### Crystals of space group Pm: formation energy, band gap and mean nearest-neighbour distance

Each row holds one of 10 crystals of space group Pm. The columns give the formation energy, band gap and mean nearest-neighbour distance, calculated with r2SCAN in the unnamed plane-wave code.

```
crystal       formation energy (eV/atom)  band gap (eV)  mean nearest-neighbour distance (Å)
Al4SnPbO8                          -2.70          4.079                                 1.82
SiGe2SnO8                          -2.02          2.659                                 1.86
HfSi7C8                            -0.25          2.142                                 1.89
Mg4ClF7                            -3.49          5.136                                 2.03
Y2Au2SO3                           -2.13          2.672                                 2.12
Ni4Pd4Si5Ge3                       -0.41          0.000                                 2.35
CoPt5Si5Ge                         -0.52          0.000                                 2.40
HfTi2NiSi4                         -0.53          0.000                                 2.41
TiNbMo2Si8                         -0.26          0.000                                 2.54
Al4Ga3In                            0.14          0.000                                 2.81
```

The mean nearest-neighbour distance and the band gap tend to move in opposite directions. Where the mean nearest-neighbour distance is larger, the band gap is mostly smaller. Mg4ClF7 and SiGe2SnO8 form an exception. The mean nearest-neighbour distance of Mg4ClF7 is 2.03 Å, against 1.86 Å for SiGe2SnO8. The band gap of Mg4ClF7 is 5.136 eV, which is larger than the 2.659 eV of SiGe2SnO8. The comparison of Y2Au2SO3 with HfSi7C8 gives another counterexample. For mean nearest-neighbour distance, the values are 2.12 Å for Y2Au2SO3 and 1.89 Å for HfSi7C8, so the mean nearest-neighbour distance of Y2Au2SO3 is larger. For band gap, the values are 2.672 eV for Y2Au2SO3 and 2.142 eV for HfSi7C8, so the band gap of Y2Au2SO3 is larger.